The table lists the density and volume per atom of 9 crystals of space group I4_1/amd that contain oxygen, calculated with SevenNet-0 in SevenNet 0.13.0. The column for mean atomic mass is derived from the formula of each crystal and involves no calculation.

| crystal | mean atomic mass (u) | density (g/cm³) | volume per atom (Å³) |
|---|---|---|---|
| YPO4 | 31 | 4.13 | 12.325 |
| SrCu2O2 | 49 | 5.45 | 15.039 |
| LaPO4 | 39 | 4.61 | 14.040 |
| NaLuO2 | 57 | 7.37 | 12.961 |
| ZrHfO4 | 56 | 8.30 | 11.129 |
| DyAgO2 | 76 | 8.56 | 14.662 |
| SbO2 | 51 | 5.37 | 15.838 |
| LuVO4 | 48 | 6.13 | 13.078 |
| ScPO4 | 23 | 3.59 | 10.796 |

- There is a positive tendency: where the density is higher, the mean atomic mass is usually higher.
- The tendency does not hold for LuVO4 and SbO2. Although LuVO4 has a higher density (6.13 g/cm³ against 5.37 g/cm³), its mean atomic mass is lower (48 u against 51 u).
- With a volume per atom of 15.838 Å³, the atoms of SbO2 occupy more space than those of LuVO4, which need 13.078 Å³. This outweighs their larger mass and makes SbO2 the less dense crystal.
- At 8.56 g/cm³, the density of DyAgO2 is the highest in the set. The density of ScPO4, 3.59 g/cm³, is the lowest.
- Replacing one element by the next heavier one in its group raises the density at every step: ScPO4 3.59 g/cm³, YPO4 4.13 g/cm³, LaPO4 4.61 g/cm³.